## Calculated values of minimum direct gap, mean nearest-neighbour distance and formation energy for crystals that contain tantalum

Calculations with r2SCAN, performed in the unnamed plane-wave code, yield the minimum direct gap, mean nearest-neighbour distance and formation energy of the 8 crystals that contain tantalum listed below. The column of mean atomic masses does not derive from the calculations. It follows from the composition given by the formula.

| crystal | minimum direct gap (eV) | mean atomic mass (u) | mean nearest-neighbour distance (Å) | formation energy (eV/atom) |
|---|---|---|---|---|
| LiTa2HO6 (R3) | 4.2 | 46.58 | 1.757 | −2.509 |
| TaAlPb2O6 (Fm-3m) | 3.2 | 71.83 | 2.105 | −2.431 |
| TaAlPb2O6 (Pmm2) | 2.1 | 71.83 | 2.053 | −2.421 |
| SrTa2O6 (P-31m) | 4.9 | 60.61 | 2.051 | −3.260 |
| Ta2NbAsO10 (Pm) | 1.2 | 49.27 | 1.834 | −2.448 |
| LaTaO4 (P2/c) | 4.7 | 63.98 | 2.003 | −3.519 |
| Ca2TaBiO6 (Pmm2) | 2.4 | 56.61 | 2.048 | −2.571 |
| LaTaO4 (C2/c) | 4.8 | 63.98 | 1.983 | −3.517 |

A higher mean atomic mass goes, as a rule, with a larger mean nearest-neighbour distance. Of LaTaO4 (C2/c) and Ca2TaBiO6, it is LaTaO4 (C2/c) that has the higher mean atomic mass (63.98 u, against 56.61 u for Ca2TaBiO6). Its mean nearest-neighbour distance, however, is smaller: 1.983 Å against 2.048 Å. With respect to the mean nearest-neighbour distance, the extremes are TaAlPb2O6 (Fm-3m) at 2.105 Å and LiTa2HO6 at 1.757 Å.